### Data for crystals of space group I4/m: density, formation energy, lattice parameter c and mean nearest-neighbour distance

Values of density, formation energy, lattice parameter c and mean nearest-neighbour distance are given for 6 crystals of space group I4/m. They were obtained from r2SCAN+SOC calculations run in the unnamed plane-wave code.

| crystal | density (g/cm³) | formation energy (eV/atom) | c (Å) | mean nearest-neighbour distance (Å) |
|---|---|---|---|---|
| TaPt4 | 20.531 | −0.58 | 3.93 | 2.77 |
| TaAg4 | 11.895 | 0.41 | 4.18 | 2.85 |
| Zr5Se4 | 6.408 | −1.29 | 3.66 | 2.78 |
| Ta4NbC4 | 13.138 | −0.75 | 4.47 | 2.14 |
| HfTi4N4 | 7.179 | −1.77 | 4.22 | 2.07 |
| Hf5Se4 | 10.543 | −1.06 | 3.51 | 2.75 |

The formation energy is highest for TaAg4 and lowest for HfTi4N4, at 0.41 eV/atom and −1.77 eV/atom respectively. The table shows a broad positive relation between density and formation energy: a higher density usually accompanies a higher formation energy. An exception is TaPt4: its density is higher than that of TaAg4 (20.531 g/cm³ against 11.895 g/cm³), yet its formation energy is lower (−0.58 eV/atom against 0.41 eV/atom). The 3 crystals that contain tantalum have a mean formation energy of −0.31 eV/atom, the remaining ones −1.37 eV/atom.